I ran PBE calculations in VASP for 13 magnesium vacancies in crystals that contain oxygen. The table gives the resulting outward shift of the neighbours and maximum shift of a host atom for each of them.

| crystal | crystal structure | defect | mean outward shift of neighbours (Å) | max. shift of a host atom (Å) |
|---|---|---|---|---|
| Mg2CdO3 | I-4m2 | Mg vacancy, cell of 29 atoms | 0.360 | 0.371 |
| MgHf2ZnO6 | R3 | Mg vacancy, cell of 39 atoms | 0.234 | 0.321 |
| Mg2Cd3O5 | C2/m | Mg vacancy, cell of 29 atoms | 0.246 | 0.302 |
| MgZnGeO4 | I2_12_12_1 | Mg vacancy, cell of 27 atoms | 0.124 | 0.285 |
| MgZn2O3 | P6_3mc | Mg vacancy, cell of 35 atoms | 0.263 | 0.267 |
| MgTi2MnO6 | R3 | Mg vacancy, cell of 39 atoms | 0.173 | 0.214 |
| MgNiO2 | R-3m | Mg vacancy, cell of 27 atoms | 0.186 | 0.195 |
| MgCd2O3 | P-3m1 | Mg vacancy, cell of 23 atoms | 0.188 | 0.188 |
| MgTi2O5 | Cmcm | Mg vacancy, cell of 47 atoms | 0.091 | 0.162 |
| MgZn4O5 | R-3m | Mg vacancy, cell of 39 atoms | 0.149 | 0.152 |
| Mg7ZnO8 | P2/m | Mg vacancy (site 2 of 5), cell of 31 atoms | 0.120 | 0.149 |
| MgSb2O6 | P4_2/mnm | Mg vacancy, cell of 35 atoms | 0.050 | 0.062 |
| MgAu2SiO4 | P-3m1 | Mg vacancy, cell of 31 atoms | 0.024 | 0.058 |

Crystals with a larger maximum shift of a host atom mostly have a larger outward shift of the neighbours as well. Among the exceptions I count the Mg vacancy in MgZnGeO4 and the Mg vacancy in MgCd2O3. Here the crystal with the larger maximum shift of a host atom, the Mg vacancy in MgZnGeO4 (0.285 Å against 0.188 Å), has the smaller outward shift of the neighbours (0.124 Å against 0.188 Å).

The Mg vacancy in MgHf2ZnO6 and the Mg vacancy in MgZn2O3 likewise go against the trend. I get 0.321 Å and 0.267 Å for the maximum shift of a host atom of the Mg vacancy in MgHf2ZnO6 and the Mg vacancy in MgZn2O3, so the Mg vacancy in MgHf2ZnO6 has the larger maximum shift of a host atom. Its outward shift of the neighbours, however, is smaller: 0.234 Å for the Mg vacancy in MgHf2ZnO6 and 0.263 Å for the Mg vacancy in MgZn2O3. Averaged over the 3 crystals that contain cadmium, the maximum shift of a host atom is 0.287 Å, against 0.186 Å for the rest.